### Calculated maximum atomic spin moment and density of states near the Fermi level of vanadium-doped crystals

The table lists 7 vanadium-doped crystals. For each, it gives the maximum atomic spin moment and density of states near the Fermi level. The values were calculated with r2SCAN in VASP 6.6.1. Before these calculations, the structures were relaxed with PBEsol.

\begin{tabular}{lrrrr}
\hline
crystal & crystal structure & defect & max. spin moment of an atom (μB) & DOS within 0.4 eV of the Fermi level (states/eV per atom) \\
\hline
Si2Ge3Sn & P3m1 & V-doped, cell of 24 atoms & 1.6 & 0.2 \\
NbS2 & – & V-doped, sheet, cell of 36 atoms & 1.5 & 0.5 \\
TiAu2 & I4/mmm & V-doped, cell of 27 atoms & 2.1 & 0.5 \\
MnCrAs & P4/nmm & V-doped, cell of 24 atoms & 3.5 & 0.7 \\
Ti3CoCuRu & P4mm & V-doped, cell of 24 atoms & 1.4 & 0.7 \\
HfZn2 & cubic Laves & V-doped, cell of 24 atoms & 0.0 & 0.8 \\
TaFe2 & cubic Laves & V-doped, cell of 24 atoms & 2.1 & 0.9 \\
\hline
\end{tabular}

We looked for a link between density of states near the Fermi level and maximum atomic spin moment. The table showed none that was clear. The largest maximum atomic spin moment belonged to V-doped MnCrAs. It came to 3.5 μB. The smallest belonged to V-doped HfZn2, at 0.0 μB.